# Maximum atomic spin moment and maximum gap near the Fermi level of point defects in crystals that contain sulfur: calculated values

For 6 point defects in crystals that contain sulfur, I calculated the maximum atomic spin moment and maximum gap near the Fermi level with r2SCAN+rVV10 in VASP 6.6.1. The results are in the table below. Before these calculations, the structures were relaxed with r2SCAN+D3(BJ).

| crystal | crystal structure | defect | max. spin moment of an atom (μB) | max. gap near the Fermi level (eV) |
|---|---|---|---|---|
| GeS2 | P4_2/nmc | In-doped, cell of 54 atoms | 0.06 | 1.475 |
| Bi2S3 | R-3m | 4.76% Sb | 0.16 | 0.403 |
| SbSI | Pnma | Sb-on-S antisite, cell of 24 atoms | 0.16 | 0.885 |
| W2Se3S | P3m1 | Bi-doped, cell of 24 atoms | 0.22 | 0.273 |
| BiSI | Pnma | Bi-on-S antisite, cell of 24 atoms | 0.25 | 0.851 |
| Sn4SeS7 | P3m1 | As-doped, cell of 36 atoms | 0.29 | 0.355 |

The maximum atomic spin moment and the maximum gap near the Fermi level tend to move in opposite directions: crystals with a larger maximum atomic spin moment mostly show a smaller maximum gap near the Fermi level. This does not hold for the Bi-on-S antisite in BiSI and Bi2S3 with 4.76% Sb. The maximum atomic spin moment of the Bi-on-S antisite in BiSI is larger, at 0.25 μB against 0.16 μB, but its maximum gap near the Fermi level is larger, at 0.851 eV against 0.403 eV. The maximum gap near the Fermi level is largest for In-doped GeS2 and smallest for Bi-doped W2Se3S, at 1.475 eV and 0.273 eV.